This table gives the density and mean nearest-neighbour distance of 16 crystals of space group P2. The figures were calculated, using MACE-MPA-0 within MACE. Unlike the other columns, the mean atomic mass is fixed by the formula and was not computed.

\begin{tabular}{lrrr}
\hline
crystal & density (g/cm³) & mean atomic mass (u) & mean nearest-neighbour distance (Å) \\
\hline
Dy2TaNbO8 & 7.98 & 60.57 & 1.9925 \\
HfSn3O8 & 7.42 & 55.22 & 2.0588 \\
SiGeSnPbO8 & 7.04 & 46.22 & 1.9072 \\
TaNbIn2O8 & 6.94 & 52.62 & 1.9841 \\
TaNbGa2O8 & 6.78 & 45.11 & 1.9509 \\
ZrHfSiGeO8 & 6.62 & 41.54 & 1.8023 \\
TaNbAl2O8 & 6.06 & 37.98 & 1.9183 \\
ZrTiSi2Ge2 & 5.84 & 56.75 & 2.6604 \\
AlGaIn2As2N2 & 5.55 & 63.03 & 2.1600 \\
Ti3GeO8 & 4.63 & 28.69 & 1.8948 \\
ZrTi3O8 & 4.50 & 30.23 & 1.8994 \\
WSiGeO6 & 4.02 & 42.28 & 1.7070 \\
Hf2TiSi3O12 & 3.92 & 37.84 & 1.6973 \\
Mg6CoNi2 & 3.43 & 35.79 & 2.6453 \\
Li2ZnSiGeO6 & 3.04 & 25.09 & 1.7588 \\
GaSiGeO6 & 2.95 & 29.60 & 1.6828 \\
\hline
\end{tabular}

The mean nearest-neighbour distance and the mean atomic mass tend to rise together: a larger mean nearest-neighbour distance mostly goes with a higher mean atomic mass. Compare Mg6CoNi2 with SiGeSnPbO8. The mean nearest-neighbour distance is 2.6453 Å for Mg6CoNi2 and 1.9072 Å for SiGeSnPbO8, so Mg6CoNi2 has the larger mean nearest-neighbour distance, but its mean atomic mass is lower: 35.79 u against 46.22 u. The largest mean nearest-neighbour distance in the table belongs to ZrTiSi2Ge2, at 2.6604 Å, and the smallest to GaSiGeO6, at 1.6828 Å.